Table 1 gives calculated values of change in volume per atom, density of states near the Fermi level and distance to the site's neighbours for 10 gallium-doped crystals that contain germanium. The calculations used r2SCAN and were run in the unnamed plane-wave code.

\begin{tabular}{lrrrrr}
\hline
crystal & crystal structure & defect & change in volume (\%) & DOS within 0.4 eV of the Fermi level (states/eV per atom) & mean distance to neighbours (Å) \\
\hline
TiSiGe & F222 & Ga-doped, cell of 36 atoms & 0.6 & 0.37 & 2.7528 \\
Ti2Si3Ge & P2 & Ga-doped, cell of 36 atoms & 0.1 & 0.36 & 2.7053 \\
Fe3Ge & Fm-3m & Ga-doped, cell of 32 atoms & 0.1 & 0.79 & 2.5013 \\
FeCo2Ge & Heusler & Ga-doped, cell of 32 atoms & -0.3 & 0.20 & 2.4837 \\
Ge11Sn5 & Pmm2 & Ga-doped, cell of 32 atoms & -1.6 & 0.11 & 2.4796 \\
Ge7Sn & R3m & Ga-doped, cell of 32 atoms & -0.2 & 0.09 & 2.4513 \\
CaNiGe & P4/nmm & Ga-doped, cell of 24 atoms & 0.5 & 0.71 & 2.4303 \\
ThNi2Ge2 & I4/mmm & Ga-doped, +0.75\% biaxial strain in the (001) plane, cell of 25 atoms & 0.0 & 0.67 & 2.4232 \\
Si3Ge2SnC2 & P3m1 & Ga-doped, cell of 32 atoms & -2.3 & 0.09 & 2.0835 \\
Si3Ge3Sn2C2 & Cm & Ga-doped, cell of 30 atoms & -2.0 & 0.09 & 2.0827 \\
\hline
\end{tabular}

The data show a tendency for the distance to the site's neighbours and the change in volume per atom to move together. A crystal with a larger distance to the site's neighbours mostly has a larger change in volume per atom. A counterexample is found in Ga-doped FeCo2Ge and Ga-doped CaNiGe. With 2.4837 Å against 2.4303 Å, Ga-doped FeCo2Ge has the larger distance to the site's neighbours. With -0.3 % against 0.5 %, its change in volume per atom is still smaller than that of Ga-doped CaNiGe. Averaged over the 4 crystals that contain tin, the distance to the site's neighbours is 2.2743 Å. For the rest of the table the mean is 2.5494 Å.